**Calculated density of states near the Fermi level and mean nearest-neighbour distance of crystals that contain strontium**

For 9 crystals that contain strontium we computed the density of states near the Fermi level and mean nearest-neighbour distance at the PBE+D3 level in CP2K 2026.2. The results are given in the following table.

```
crystal,DOS within 0.2 eV of the Fermi level (states/eV per atom),mean nearest-neighbour distance (Å)
SrCuPbO3 (Imm2),0.131,2.163
SrCd2S3 (Cmmm),0.115,2.639
SrAl2Si2 (P-3m1),0.113,2.649
SrAuSi3 (I4mm),0.247,2.653
Sr2Zn4InTl (R-3m),0.372,3.086
Sr2InTlHg4 (R-3m),0.507,3.272
SrHg (CsCl type),0.631,3.435
SrTl (CsCl type),0.575,3.537
SrMg (CsCl type),0.823,3.622
```

The density of states near the Fermi level and the mean nearest-neighbour distance mostly move together here. A crystal with a higher density of states near the Fermi level usually also has a larger mean nearest-neighbour distance. For SrCuPbO3 against SrAl2Si2 it works the other way: the higher density of states near the Fermi level belongs to SrCuPbO3 (0.131 states/eV per atom against 0.113 states/eV per atom), but the mean nearest-neighbour distance of SrCuPbO3 is smaller (2.163 Å against 2.649 Å). For the mean nearest-neighbour distance, the range runs from 2.163 Å for SrCuPbO3 up to 3.622 Å for SrMg.